## Formation energy, density of states near the Fermi level and mean nearest-neighbour distance: calculated values for crystals that contain rhenium

For 6 crystals that contain rhenium, the formation energy, density of states near the Fermi level and mean nearest-neighbour distance were calculated with PBEsol in VASP. The results are listed in the table below.

| crystal | formation energy (eV/atom) | DOS within 0.2 eV of the Fermi level (states/eV per atom) | mean nearest-neighbour distance (Å) |
|---|---|---|---|
| AlRe2B2 (Cmmm) | -0.24 | 0.306 | 2.1179 |
| ReP2 (P6_3/mmc) | 0.16 | 0.450 | 2.4081 |
| Ru3Re (P6_3/mmc) | -0.08 | 0.689 | 2.6489 |
| ReMo3 (P4/mmm) | 0.03 | 0.826 | 2.7009 |
| NbRe3 (P4/mmm) | 0.02 | 0.892 | 2.7050 |
| Re2Si (P6_3/mmc) | 0.23 | 0.946 | 2.5198 |

The mean nearest-neighbour distance ranges from 2.1179 Å for AlRe2B2 to 2.7050 Å for NbRe3. As a rule, a higher density of states near the Fermi level goes with a larger mean nearest-neighbour distance, though not in every case. Compare Re2Si (density of states near the Fermi level 0.946 states/eV per atom, mean nearest-neighbour distance 2.5198 Å) with ReMo3 (density of states near the Fermi level 0.826 states/eV per atom, mean nearest-neighbour distance 2.7009 Å). The density of states near the Fermi level is higher for Re2Si, but the mean nearest-neighbour distance is smaller, contrary to the tendency.